**Calculated distance to the site's neighbours and change in volume per atom of point defects in crystals that contain sulfur**

We calculate the distance to the site's neighbours and change in volume per atom of 12 point defects in crystals that contain sulfur with PET-OMat-S, using UPET, and collect the values in the table below.

| crystal | crystal structure | defect | mean distance to neighbours (Å) | change in volume (%) |
|---|---|---|---|---|
| NiS | NiAs type | 5.56% P, −1.5% biaxial strain in the (0001) plane | 2.24 | -0.04 |
| Zn5Cd3S8 | P3m1 | Al-doped, cell of 48 atoms | 2.32 | 0.32 |
| IrSbS | Pmn2_1 | B-doped, cell of 24 atoms | 2.42 | -1.24 |
| S | P3_121 | Sb-doped, cell of 27 atoms | 2.44 | 3.87 |
| TiNbS4 | Cmmm | P-doped, cell of 24 atoms | 2.45 | 0.45 |
| Zn2SeS | P-4m2 | 6.25% Mn | 2.46 | 0.45 |
| Zn5TeS4 | R3m | Se-doped, cell of 30 atoms | 2.48 | 1.08 |
| Zn2Cd2SeS3 | Pm | 8.33% Sb | 2.64 | 2.47 |
| Sn4Se3S5 | Cm | 25% Bi | 2.81 | 4.08 |
| Cd5Te4S | R3m | In-doped, cell of 30 atoms | 2.86 | 0.64 |
| CdHg2Se2S | Cmc2_1 | Cl-doped, cell of 36 atoms | 2.94 | 1.56 |
| TiSn3S8 | R-3m | 12.5% I | 3.08 | 8.68 |

- TiSn3S8 with 12.5% I has the largest change in volume per atom in the table, at 8.68 %, and B-doped IrSbS the smallest, at -1.24 %.
- Crystals with a larger distance to the site's neighbours mostly have a larger change in volume per atom as well.
- Counter to this tendency, the change in volume per atom of In-doped Cd5Te4S (0.64 %) is smaller than that of Sb-doped S (3.87 %), even though the distance to the site's neighbours of In-doped Cd5Te4S is larger (2.86 Å vs 2.44 Å).
- The comparison of Cl-doped CdHg2Se2S with Sn4Se3S5 with 25% Bi gives another counterexample. Although Cl-doped CdHg2Se2S has the larger distance to the site's neighbours of the two (2.94 Å against 2.81 Å), its change in volume per atom is smaller than that of Sn4Se3S5 with 25% Bi, at 1.56 % against 4.08 %.